### Point defects in crystals that contain scandium compared by defect formation energy and maximum shift of a host atom

The table lists the defect formation energy and maximum shift of a host atom of 12 point defects in crystals that contain scandium. All values were calculated with PBEsol in the unnamed code.

| crystal | crystal structure | defect | defect formation energy (eV) | max. shift of a host atom (Å) |
|---|---|---|---|---|
| YSc2InO6 | R3 | In interstitial, cell of 41 atoms | 6.16 | 1.30 |
| LiSc2Co | Heusler | Sc vacancy, cell of 31 atoms | 1.92 | 0.99 |
| Sc3AlCu2 | P4/mmm | Al-on-Cu antisite, cell of 24 atoms | -0.24 | 0.22 |
| Sc3TiN4 | Pm-3m | Ti vacancy, cell of 31 atoms | 4.97 | 0.21 |
| Sc3AuRu2 | P4/mmm | C interstitial, cell of 25 atoms | 0.79 | 0.21 |
| LuScSi2O7 | C2 | O vacancy (site 2 of 4), cell of 32 atoms | 6.05 | 0.20 |
| Y3Sc4InN8 | Pmmm | Y vacancy (site 2 of 3), cell of 31 atoms | 9.30 | 0.14 |
| ScRh | CsCl type | Rh-on-Sc antisite, cell of 32 atoms | 0.22 | 0.14 |
| Sc2MnPt9 | P4/mmm | Pt vacancy (site 4 of 4), cell of 23 atoms | 1.85 | 0.10 |
| LaScPd6 | P4/mmm | Sc-on-La antisite, cell of 32 atoms | -0.20 | 0.09 |
| ScInN2 | R-3m | In-on-Sc antisite, +1.6% biaxial strain in the (0001) plane, cell of 28 atoms | 4.50 | 0.05 |
| Sc3InO | Pm-3m | In vacancy, cell of 34 atoms | 3.64 | 0.02 |

For maximum shift of a host atom, the In interstitial in YSc2InO6 stands at the top with 1.30 Å. The In vacancy in Sc3InO stands at the bottom with 0.02 Å. We find no clear link between maximum shift of a host atom and defect formation energy in these crystals. The energies are for neutral defects. Atoms are taken from or given to the pure elements.